The effective hole mass, band gap and effective electron mass in this table belong to 11 crystals of four elements and result from calculations with LDA in CP2K. A separate PBE relaxation fixed the crystal structures before this step. Unlike the other columns, the mean atomic mass comes from the chemical formula, not from a calculation.

```
crystal     structure  mean atomic mass (u)  hole mass (mₑ)  band gap (eV)  electron mass (mₑ)
Cs4Sb3As2P         Cm                 107.8             0.5            0.3                0.64
InBiTeS2         Imm2                 103.1             1.3            1.1                0.87
Ge2Sn2Te3S         Cm                  99.7             0.1            0.5                0.35
GaInTeSe           C2                  97.8             0.4            0.4                0.54
Y2ScInN4          R3m                  49.2             0.4            0.8                0.37
Y4AlInN6         Pmmn                  48.5             0.4            0.8                0.31
Ca2Zn2CdO5        R3m                  40.3             0.9            0.9                0.25
Mg2ZnCdO4          Pm                  36.3             0.7            1.0                0.22
LaSc2AlO6          R3                  35.2             2.1            4.0                1.00
ScGa2BN4           Pm                  31.4             0.5            2.2                0.27
Al2GaBN4         P3m1                  23.8             0.8            3.5                0.33
```

In general, a larger band gap goes with a lower mean atomic mass in this table. The tendency breaks for InBiTeS2 and Y4AlInN6. With 1.1 eV against 0.8 eV, the band gap of InBiTeS2 is larger, yet its mean atomic mass (103.1 u) is higher than that of Y4AlInN6 (48.5 u). The mean band gap is 2.8 eV for the 3 crystals that contain aluminium and 0.9 eV for the rest.